For 17 crystals that contain antimony, the table gives the band gaps. These are calculated values, obtained with PBE0 in VASP 6.6.1. The atomic positions and cell shapes come from an earlier relaxation with PBE+D3(BJ). Note the difference in origin: the mean atomic mass follows from the formula, while the other values were calculated.

| crystal | structure | mean atomic mass (u) | band gap (eV) |
|---|---|---|---|
| SbI3F8 | P-1 | 55 | 3.5 |
| SbI3Cl3F5 | P1 | 59 | 3.4 |
| SbSBr | Pnma | 78 | 3.0 |
| SbI3Cl8 | P-1 | 66 | 2.7 |
| Sb4Se3SI4 | Pm | 105 | 2.5 |
| Sb2S3 | Pnma | 68 | 2.5 |
| Sb8SeS11 | Pm | 70 | 2.4 |
| Sb2SeS2 | Pnma | 77 | 2.2 |
| CuSbP2Se6 | P-31c | 72 | 2.1 |
| Sb2Se2S | Pnma | 87 | 2.1 |
| Sb2Se3 | Pnma | 96 | 1.9 |
| Sb2S3 | P-3m1 | 68 | 1.4 |
| InSb3Te3Se3 | R3m | 110 | 0.9 |
| BiSb3Te3Se3 | R3m | 119 | 0.9 |
| Sb4Te5S | Pm | 116 | 0.9 |
| Bi3Sb3Te6Se2S | Cm | 130 | 0.9 |
| BiSb3Te4S2 | Cm | 115 | 0.8 |

As a rule of thumb, a higher mean atomic mass goes with a smaller band gap in this table, with some exceptions. Sb4Se3SI4 and Sb2S3 (P-3m1) go against this. Although Sb4Se3SI4 has the higher mean atomic mass of the two (105 u and 68 u), its band gap of 2.5 eV is larger than the 1.4 eV of Sb2S3 (P-3m1). The band gap ranges from 0.8 eV for BiSb3Te4S2 up to 3.5 eV for SbI3F8. The 5 crystals that contain tellurium have a mean band gap of 0.9 eV, the others one of 2.5 eV. Whether all of these crystals can be made is not something these calculations reveal. Some exist only on paper.